The table below lists the volume per atom, formation energy and density of 14 crystals that contain palladium, calculated with PBE in VASP. The mean atomic mass listed was obtained from the formula of each crystal.

| crystal | structure | mean atomic mass (u) | volume per atom (Å³) | formation energy (eV/atom) | density (g/cm³) |
|---|---|---|---|---|---|
| NdPd2As2 | I4/mmm | 101 | 19.560 | -0.858 | 8.61 |
| FeCoNiPd | Pmmm | 70 | 12.324 | -0.025 | 9.43 |
| Pd2Pt3 | R-3m | 160 | 15.443 | -0.029 | 17.16 |
| Pd5B | I4/mmm | 90 | 14.286 | -0.080 | 10.52 |
| PdSi | NiAs type | 67 | 15.888 | -0.388 | 7.03 |
| HfPdWSi | Pmmm | 124 | 16.096 | -0.286 | 12.81 |
| PdPtGe2 | Pmc2_1 | 112 | 16.752 | -0.462 | 11.07 |
| ZnPdPb2O6 | R3 | 68 | 13.323 | -0.848 | 8.50 |
| CoPdSi2 | Pmn2_1 | 55 | 13.373 | -0.489 | 6.88 |
| PdPtSiGe | Pc | 101 | 16.009 | -0.533 | 10.43 |
| Na2PdAs2 | Cmcm | 60 | 23.370 | -0.442 | 4.30 |
| Li2Pd2PtSN8 | C2/m | 40 | 10.918 | 0.759 | 6.15 |
| Pd4SeS7 | R3 | 61 | 17.982 | -0.200 | 5.61 |
| Fe3NiPdPt | Pmm2 | 88 | 13.116 | -0.110 | 11.14 |

A higher density mostly went together with a higher mean atomic mass. Fe3NiPdPt and NdPd2As2 went against this trend. Fe3NiPdPt had the higher density of the two (11.14 g/cm³ against 8.61 g/cm³), yet its mean atomic mass was lower: 88 u against 101 u. Volumes per atom were 19.560 Å³ for NdPd2As2 and 13.116 Å³ for Fe3NiPdPt. Because density is mean atomic mass divided by volume per atom, this extra room made NdPd2As2 the less dense crystal despite its heavier atoms. The tendency also failed for CoPdSi2 compared with Pd4SeS7. The density was higher for CoPdSi2, at 6.88 g/cm³ against 5.61 g/cm³ for Pd4SeS7, and yet the mean atomic mass of CoPdSi2, at 55 u, was lower than the 61 u of Pd4SeS7. Pd4SeS7 was the less dense of the two even though its atoms were heavier. Each atom took up more room, 17.982 Å³ against 13.373 Å³ for CoPdSi2, and since density is mean atomic mass over volume per atom, this accounted for the difference. Of the entries, 5 contain platinum. Their mean density was 11.19 g/cm³, against 8.19 g/cm³ for the others. With PBE, calculated volumes were usually somewhat above measured ones, and densities correspondingly somewhat below.